**The electron affinity and ionisation energy of films with (11-20) faces**

Here are 12 films with (11-20) faces with their electron affinity and ionisation energy. None of these numbers were measured. They come from PBE calculations run in VASP 6.6.1. The crystal structures were relaxed beforehand with a different method, PBEsol.

<table>
<tr><th>crystal</th><th>crystal structure</th><th>film</th><th>electron affinity (eV)</th><th>ionisation energy (eV)</th></tr>
<tr><td>Sr2PH(11-20)</td><td>P3m1</td><td>6.6 Å</td><td>2.11</td><td>3.2</td></tr>
<tr><td>ScGaN2(11-20)</td><td>R3m</td><td>9.9 Å</td><td>2.53</td><td>4.2</td></tr>
<tr><td>Li4PCl(11-20)</td><td>R-3m</td><td>8.4 Å</td><td>2.56</td><td>4.0</td></tr>
<tr><td>BN(11-20)</td><td>wurtzite</td><td>7.6 Å</td><td>2.65</td><td>6.6</td></tr>
<tr><td>Ge3Sn(11-20)</td><td>R3m</td><td>4.2 Å, H-capped</td><td>3.25</td><td>4.9</td></tr>
<tr><td>Ge(11-20)</td><td>P6_3/mmc</td><td>12.0 Å, H-capped</td><td>3.48</td><td>4.4</td></tr>
<tr><td>CdPbSeS(11-20)</td><td>R3m</td><td>8.2 Å</td><td>3.55</td><td>4.8</td></tr>
<tr><td>AlInP2(11-20)</td><td>P3m1</td><td>4.0 Å</td><td>3.68</td><td>5.8</td></tr>
<tr><td>AlH3(11-20)</td><td>R-3c</td><td>6.6 Å</td><td>3.96</td><td>6.3</td></tr>
<tr><td>CoAgO2(11-20)</td><td>R-3m</td><td>8.5 Å</td><td>4.39</td><td>4.5</td></tr>
<tr><td>HgSe(11-20)</td><td>wurtzite</td><td>8.7 Å</td><td>4.64</td><td>5.4</td></tr>
<tr><td>Li2NbBiO6(11-20)</td><td>R-3</td><td>10.4 Å</td><td>6.18</td><td>7.1</td></tr>
</table>

At the top for ionisation energy stands Li2NbBiO6(11-20), with 7.1 eV. At the bottom stands Sr2PH(11-20), with 3.2 eV. Crystals with a larger electron affinity mostly have a higher ionisation energy as well. The rule is not strict, though. CoAgO2(11-20) and BN(11-20) go against the trend. The electron affinity is 4.39 eV for CoAgO2(11-20) and 2.65 eV for BN(11-20). But the ionisation energy is 4.5 eV for CoAgO2(11-20) and 6.6 eV for BN(11-20), so it is lower for CoAgO2(11-20).